### Mean nearest-neighbour distance and surface energy of films that contain palladium

The table below holds mean nearest-neighbour distance and surface energy for 9 films that contain palladium. All values were calculated with PET-OMAD-S using UPET 0.3.1.

| crystal | crystal structure | film | mean nearest-neighbour distance (Å) | surface energy (J/m²) |
|---|---|---|---|---|
| AuPd2Te6(11-20) | P-31m | 14.2 Å | 2.6707 | 0.4 |
| PdTe(11-20) | NiAs type | 8.3 Å | 2.6913 | 0.6 |
| PdSb(11-20) | NiAs type | 4.1 Å | 2.6052 | 0.7 |
| LaPd2Sb2(100) | P4/nmm | 6.9 Å | 2.7429 | 0.8 |
| Sr2AlPd2(100) | Fdd2 | 10.2 Å | 2.7048 | 0.9 |
| PdPtAs4(001) | P2_1/c | 12.0 Å | 2.4399 | 1.0 |
| PdGe(001) | Pnma | 9.5 Å | 2.4849 | 1.3 |
| TiPdSi2(010) | P2_1/m | 3.5 Å | 2.4738 | 1.5 |
| CoPdO2(11-20) | R-3m | 5.6 Å | 1.8599 | 1.7 |

Range of mean nearest-neighbour distance: from 1.8599 Å for CoPdO2(11-20) to 2.7429 Å for LaPd2Sb2(100). Where the mean nearest-neighbour distance is larger, the surface energy is mostly lower. LaPd2Sb2(100) vs AuPd2Te6(11-20): the mean nearest-neighbour distance of LaPd2Sb2(100) is larger (2.7429 Å vs 2.6707 Å), its surface energy higher (0.8 J/m² vs 0.4 J/m²). Contrary to the trend.